Computed maximum atomic spin moment, degree of spin polarisation near the Fermi level, density of states near the Fermi level and formation energy of crystals of three elements

The following table holds the maximum atomic spin moment, degree of spin polarisation near the Fermi level, density of states near the Fermi level and formation energy of 7 crystals of three elements. All values come from calculations with PBEsol in VASP.

<table>
<tr><th>crystal</th><th>structure</th><th>max. spin moment of an atom (μB)</th><th>degree of spin polarisation (%)</th><th>DOS within 0.2 eV of the Fermi level (states/eV per atom)</th><th>formation energy (eV/atom)</th></tr>
<tr><td>Co5Si3Ge2</td><td>P4/mmm</td><td>0.54</td><td>25.98</td><td>0.64</td><td>−0.3705</td></tr>
<tr><td>VGeSn</td><td>Fdd2</td><td>0.63</td><td>30.96</td><td>0.68</td><td>−0.0189</td></tr>
<tr><td>CeAlGe</td><td>I4_1md</td><td>0.75</td><td>76.35</td><td>2.10</td><td>−0.5755</td></tr>
<tr><td>TiCo2Ag</td><td>Pmm2</td><td>0.97</td><td>22.99</td><td>0.94</td><td>0.1325</td></tr>
<tr><td>TiSnH6</td><td>Fm-3m</td><td>1.31</td><td>89.65</td><td>0.85</td><td>0.3639</td></tr>
<tr><td>Mn2PdPt</td><td>F-43m</td><td>3.63</td><td>16.35</td><td>1.11</td><td>0.0578</td></tr>
<tr><td>Mn3NiP</td><td>P4/mmm</td><td>4.04</td><td>38.16</td><td>0.91</td><td>0.3697</td></tr>
</table>

The degree of spin polarisation near the Fermi level spans from 16.35 % for Mn2PdPt to 89.65 % for TiSnH6. We find no clear connection between the formation energy and the degree of spin polarisation near the Fermi level here. Close values of the formation energy (0.3639 eV/atom for TiSnH6, 0.3697 eV/atom for Mn3NiP) do not bring close values of the degree of spin polarisation near the Fermi level, which are 89.65 % and 38.16 %.